### Surface energy, band gap and mean nearest-neighbour distance for films with (11-20) faces that contain phosphorus

The data set covers 13 films with (11-20) faces that contain phosphorus. Their surface energy, band gap and mean nearest-neighbour distance are computed values, from PBEsol calculations run in the unnamed code.

| crystal | crystal structure | film | surface energy (J/m²) | band gap (eV) | mean nearest-neighbour distance (Å) |
|---|---|---|---|---|---|
| Hf2AsP(11-20) | P6_3/mmc | 7.4 Å | 1.9 | 0.0 | 2.5213 |
| AlInAsP(11-20) | R3m | 8.1 Å | 0.6 | 1.3 | 2.4283 |
| MoP(11-20) | WC type | 8.0 Å | 2.8 | 0.0 | 2.3979 |
| SrPdP(11-20) | P6_3/mmc | 4.1 Å | 1.1 | 0.0 | 2.5282 |
| Al2GaP3(11-20) | P3m1 | 5.8 Å | 1.0 | 0.4 | 2.3389 |
| GaIn2P3(11-20) | P3m1 | 8.1 Å | 0.7 | 1.3 | 2.4277 |
| Ga3SbAsP(11-20) | P3m1 | 6.1 Å | 0.6 | 0.2 | 2.4299 |
| AlP(11-20) | wurtzite | 5.8 Å | 1.0 | 1.2 | 2.3312 |
| Al4PN3(11-20) | P3m1 | 8.2 Å | 1.0 | 0.9 | 1.9080 |
| CsCd4P3(11-20) | R-3m | 4.3 Å | 0.4 | 1.1 | 2.6204 |
| InBP2(11-20) | R3m | 7.3 Å | 0.2 | 0.5 | 2.0817 |
| In3AsPN(11-20) | P3m1 | 8.0 Å | 0.4 | 0.6 | 2.3376 |
| InHgPSe(11-20) | R3m | 12.6 Å | 0.4 | 0.7 | 2.5180 |

The band gap of a crystal here gives little indication of its mean nearest-neighbour distance.